Outward shift of the neighbours, defect formation energy and maximum shift of a host atom calculated for point defects in crystals that contain lithium

This table reports the outward shift of the neighbours, defect formation energy and maximum shift of a host atom of 14 point defects in crystals that contain lithium, calculated with SevenNet-l3i5+D3(BJ) using SevenNet.

| crystal | crystal structure | defect | mean outward shift of neighbours (Å) | defect formation energy (eV) | max. shift of a host atom (Å) |
|---|---|---|---|---|---|
| LiMg6GaO8 | P4/mmm | O vacancy (next to 6 Mg), cell of 31 atoms | 0.01 | 7.4 | 0.04 |
| NaLiY2Se4 | C2/m | Li vacancy, cell of 31 atoms | 0.04 | 2.4 | 0.05 |
| Li2O | antifluorite | O vacancy, cell of 47 atoms | 0.12 | 1.7 | 0.12 |
| LiAlO2 | R-3m | Al vacancy, cell of 63 atoms | 0.13 | 11.3 | 0.13 |
| NaLiNb2O6 | R3 | Li-on-Nb antisite (site 2 of 2), cell of 40 atoms | −0.01 | 10.9 | 0.17 |
| LiSbTe2 | P-3m1 | Te vacancy, cell of 35 atoms | −0.01 | 1.5 | 0.17 |
| Li8TiO6 | P6_3cm | O vacancy (next to 6 Li and 1 Ti), cell of 29 atoms | 0.16 | 7.0 | 0.22 |
| KLiAgI3 | Pmm2 | Li vacancy, cell of 23 atoms | −0.07 | 2.2 | 0.25 |
| CaLi2SiO4 | I-42m | Ca-on-Li antisite, cell of 32 atoms | 0.24 | 2.2 | 0.26 |
| LiPF6 | R-3 | F vacancy, +3% biaxial strain in the (0001) plane, cell of 31 atoms | 0.09 | 4.1 | 0.40 |
| NaLiTaNbO6 | R3 | Nb vacancy, cell of 39 atoms | 0.15 | 16.5 | 0.49 |
| LiScS2 | P3m1 | S vacancy (site 1 of 6), cell of 35 atoms | 0.49 | 2.2 | 0.69 |
| Li3TaO4 | Pmn2_1 | Li-on-Ta antisite, cell of 32 atoms | −0.23 | 12.4 | 0.88 |
| LiIO3 | P6_3 | I vacancy, cell of 29 atoms | 0.48 | 6.2 | 1.72 |

Of all entries, the Te vacancy in LiSbTe2 has the lowest defect formation energy at 1.5 eV, whereas the Nb vacancy in NaLiTaNbO6 reaches 16.5 eV, the highest defect formation energy listed. Comparing the defect formation energy with the maximum shift of a host atom across the table reveals no systematic trend. A mean defect formation energy of 8.4 eV is found for the 9 entries that contain oxygen, while the remaining entries give 2.5 eV.